Listed below are the calculated elastic constant C13, minimum optical phonon frequency, elastic constant C33 and volume per atom of 7 crystals of space group R3m. All values come from GFN1-xTB calculations carried out in tblite.

| crystal | C13 (GPa) | min. optical phonon at Γ (cm⁻¹) | C33 (GPa) | volume per atom (Å³) |
|---|---|---|---|---|
| SiGe4Sn5 | 46.41 | 21.9 | 96.4 | 28.46 |
| AlGa4SbAs4 | 33.26 | 24.8 | 106.6 | 24.54 |
| Ga2In3AsP4 | 44.39 | 35.8 | 127.0 | 24.65 |
| AlGa2In2P5 | 42.32 | 37.1 | 134.2 | 23.50 |
| InBi3Te3 | 54.90 | 40.9 | 84.2 | 30.35 |
| Al6GaP7 | 35.34 | 47.1 | 134.8 | 21.58 |
| GaInP2 | 43.31 | 53.6 | 135.0 | 24.12 |

The volume per atom broadly runs against the elastic constant C33: where the elastic constant C33 is higher, the volume per atom is mostly smaller. An exception is found in Ga2In3AsP4 and AlGa4SbAs4: although the elastic constant C33 of Ga2In3AsP4 is higher (127.0 GPa against 106.6 GPa), its volume per atom is larger than that of AlGa4SbAs4 (24.65 Å³ against 24.54 Å³).